Work function and mean nearest-neighbour distance across films with (11-20) faces

Below you'll find work function and mean nearest-neighbour distance for 11 films with (11-20) faces. These are calculated values. I used Quantum ESPRESSO with PBEsol.

```
crystal         crystal structure   film  work function (eV)  mean nearest-neighbour distance (Å)
SiGePbC(11-20)                R3m  7.6 Å                 4.3                                2.046
Ni(11-20)                     hcp  6.1 Å                 4.7                                2.363
FePd(11-20)                  R-3m  4.0 Å                 4.6                                2.501
Ag2F(11-20)             CdI2 type  5.9 Å                 4.8                                2.411
NiCuRu2(11-20)               R-3m  3.9 Å                 4.5                                2.419
CoPdO2(11-20)                R-3m  7.0 Å                 4.7                                1.879
ZrMoP2(11-20)               P-6m2  8.2 Å                 3.9                                2.437
Cr2SbTe(11-20)              P-6m2  4.0 Å                 4.5                                2.662
CoNi(11-20)               WC type  4.9 Å                 4.6                                2.371
AgRu(11-20)                  R-3m  9.5 Å                 4.4                                2.608
TiMoC(11-20)                 P3m1  6.0 Å                 3.6                                2.037
```

I looked for a relation between mean nearest-neighbour distance and work function. In this table there isn't a clear one. Ag2F(11-20) has the largest work function, at 4.8 eV. TiMoC(11-20) has the smallest, at 3.6 eV.